Calculated values of band gap and maximum atomic spin moment for crystals that contain potassium

The table below lists 7 crystals that contain potassium together with their band gap and maximum atomic spin moment, all of which were calculated with LAK in VASP. The structures used here were not relaxed with the same method but had been relaxed beforehand with PBE.

```
crystal,structure,band gap (eV),max. spin moment of an atom (μB)
KMnP,P4/nmm,0.0,3.0
KTl2MoF6,Fm-3m,1.2,2.6
KIn2MoF6,Fm-3m,1.1,2.6
KCrCuN2,P-4m2,0.0,2.6
KTiTeO,Pmm2,0.0,0.9
KTiSeO,Pmm2,0.5,0.9
KTiSO,Pmm2,0.3,0.9
```

Knowing the band gap of a crystal in this table tells us little about its maximum atomic spin moment, since the two are not related in any evident way. No simple group trend appears in KTiSO 0.3 eV, KTiSeO 0.5 eV, KTiTeO 0.0 eV: as one element moves down its group, the band gap goes up at some steps and down at others.